Comparing films with (110) faces by ionisation energy and minimum direct gap

For 8 films with (110) faces we calculated the ionisation energy and minimum direct gap with r2SCAN+D4 in VASP 6.6.1, and the results are in the table below. We relaxed the structures with r2SCAN first and then ran the calculations on them.

\begin{tabular}{lrrrr}
\hline
crystal & crystal structure & film & ionisation energy (eV) & minimum direct gap (eV) \\
\hline
SiO2(110) & I-42d & 7.1 Å & 8.33 & 4.330 \\
Li2SiO3(110) & Cmc2\_1 & 4.6 Å & 6.80 & 4.887 \\
ZnS(110) & zinc blende & 11.4 Å & 6.32 & 2.932 \\
KCl(110) & CsCl type & 13.2 Å & 5.84 & 5.117 \\
HgCdTe2(110) & Pmc2\_1 & 11.9 Å & 5.31 & 1.089 \\
NaHS(110) & P2\_1/m & 8.7 Å & 5.27 & 3.977 \\
MgO(110) & rock salt & 6.0 Å & 4.91 & 2.574 \\
Ca2AuN(110) & Cmcm & 6.8 Å & 2.55 & 0.501 \\
\hline
\end{tabular}

There is a rough trend that the ionisation energy is higher where the minimum direct gap is larger. KCl(110) and SiO2(110) go the other way. Although the minimum direct gap of KCl(110) (5.117 eV) is larger than that of SiO2(110) (4.330 eV), the ionisation energy of KCl(110) (5.84 eV) is lower than that of SiO2(110) (8.33 eV).